# Results for crystals that contain sulfur: density, formation energy and mean nearest-neighbour distance

Calculations with PBEsol in SIESTA provide the density, formation energy and mean nearest-neighbour distance of 13 crystals that contain sulfur, which are set out in the table below. It should be kept in mind that the mean atomic mass is determined by the formula and is not an outcome of the calculations.

```json
[
  {"crystal": "ZnSO4", "structure": "F-43m", "density (g/cm³)": 2.2, "formation energy (eV/atom)": -1.32, "mean atomic mass (u)": 27, "mean nearest-neighbour distance (Å)": 1.5525},
  {"crystal": "KLi2CuS2", "structure": "P-6m2", "density (g/cm³)": 2.8, "formation energy (eV/atom)": -0.57, "mean atomic mass (u)": 30, "mean nearest-neighbour distance (Å)": 2.6792},
  {"crystal": "LiSbS3", "structure": "R3c", "density (g/cm³)": 3.7, "formation energy (eV/atom)": -0.44, "mean atomic mass (u)": 45, "mean nearest-neighbour distance (Å)": 2.5059},
  {"crystal": "MnMoS3", "structure": "P2_1/m", "density (g/cm³)": 5.0, "formation energy (eV/atom)": -0.89, "mean atomic mass (u)": 49, "mean nearest-neighbour distance (Å)": 2.2978},
  {"crystal": "Zr3HfS8", "structure": "Cmmm", "density (g/cm³)": 5.0, "formation energy (eV/atom)": -1.46, "mean atomic mass (u)": 59, "mean nearest-neighbour distance (Å)": 2.6206},
  {"crystal": "CuInS2", "structure": "I-42d", "density (g/cm³)": 4.8, "formation energy (eV/atom)": -0.56, "mean atomic mass (u)": 61, "mean nearest-neighbour distance (Å)": 2.3492},
  {"crystal": "ZnSn4S5", "structure": "I4/mmm", "density (g/cm³)": 5.0, "formation energy (eV/atom)": -0.50, "mean atomic mass (u)": 70, "mean nearest-neighbour distance (Å)": 2.5891},
  {"crystal": "AlWSe2S2", "structure": "Cmmm", "density (g/cm³)": 5.9, "formation energy (eV/atom)": -0.54, "mean atomic mass (u)": 72, "mean nearest-neighbour distance (Å)": 2.3981},
  {"crystal": "GaCuTeS", "structure": "Aem2", "density (g/cm³)": 5.4, "formation energy (eV/atom)": -0.32, "mean atomic mass (u)": 73, "mean nearest-neighbour distance (Å)": 2.3791},
  {"crystal": "GaCuTeS", "structure": "Amm2", "density (g/cm³)": 5.3, "formation energy (eV/atom)": -0.30, "mean atomic mass (u)": 73, "mean nearest-neighbour distance (Å)": 2.3777},
  {"crystal": "In3CuTe2S3", "structure": "P-62m", "density (g/cm³)": 4.2, "formation energy (eV/atom)": -0.13, "mean atomic mass (u)": 84, "mean nearest-neighbour distance (Å)": 2.4413},
  {"crystal": "PdPt3TeS3", "structure": "Pm", "density (g/cm³)": 9.4, "formation energy (eV/atom)": -0.28, "mean atomic mass (u)": 114, "mean nearest-neighbour distance (Å)": 2.3509},
  {"crystal": "Hg4TeSeS2", "structure": "R3m", "density (g/cm³)": 7.8, "formation energy (eV/atom)": -0.24, "mean atomic mass (u)": 134, "mean nearest-neighbour distance (Å)": 2.6097}
]
```

Of all the crystals listed, In3CuTe2S3 shows the highest formation energy (-0.13 eV/atom), while the lowest formation energy belongs to Zr3HfS8 (-1.46 eV/atom). On the whole, crystals with a higher mean atomic mass also tend to have a higher formation energy, although the tendency is not without exceptions.

An exception can be seen in Zr3HfS8 compared with KLi2CuS2, since Zr3HfS8 has a higher mean atomic mass (59 u as opposed to 30 u) but a lower formation energy (-1.46 eV/atom as opposed to -0.57 eV/atom). A further exception is found for CuInS2 and LiSbS3. Of the two, CuInS2 has the higher mean atomic mass (61 u against 45 u), yet its formation energy of -0.56 eV/atom is lower than the -0.44 eV/atom of LiSbS3. Taken as a group, the 5 crystals that contain tellurium show a mean formation energy of -0.25 eV/atom, compared with -0.79 eV/atom for the others.